The table lists the minimum direct gaps of 14 crystals of three elements, calculated with HSE06 in PySCF. Input structures were relaxed with LDA in a separate step. Mean atomic masses are derived from the formulae and do not result from the calculations.

```
crystal                     minimum direct gap (eV)  mean atomic mass (u)
CdZnS2 (P-4m2)                                  2.4                 60.48
Cd3TeS2 (P3m1)                                  0.6                 88.16
GaIn3P4 (P-43m)                                 1.7                 67.26
Al2CdTe4 (I-4)                                  2.7                 96.68
CsCaCl3 (cubic perovskite)                      7.3                 55.87
SnPbTe2 (R-3m)                                  0.5                145.28
HgCdTe2 (P3m1)                                  0.5                142.05
SrClF (half-Heusler)                            8.0                 47.36
BaZrO3 (cubic perovskite)                       4.9                 55.31
AgAuS (Cmcm)                                    0.8                112.30
Al3SbP2 (P3m1)                                  1.5                 44.11
Si2Ge3Sn (Imm2)                                 1.1                 65.46
CaTlCl3 (cubic perovskite)                      5.3                 70.16
In2SbAs (P-4m2)                                 0.2                106.58
```

The largest minimum direct gap is found for SrClF, the smallest minimum direct gap for In2SbAs. The data show a general trend of minimum direct gap falling with increasing mean atomic mass. For CaTlCl3 and Al3SbP2 the trend does not hold: CaTlCl3 has the higher mean atomic mass (70.16 u, 44.11 u for Al3SbP2), and its minimum direct gap of 5.3 eV is larger than the 1.5 eV of Al3SbP2. A further deviation occurs for Al2CdTe4 and Si2Ge3Sn. With mean atomic mass values of 96.68 u and 65.46 u, Al2CdTe4 has the higher mean atomic mass, yet its minimum direct gap (2.7 eV) is larger than that of Si2Ge3Sn (1.1 eV). The 3 crystals that contain chlorine have a mean minimum direct gap of 6.9 eV, against 1.5 eV for the remainder.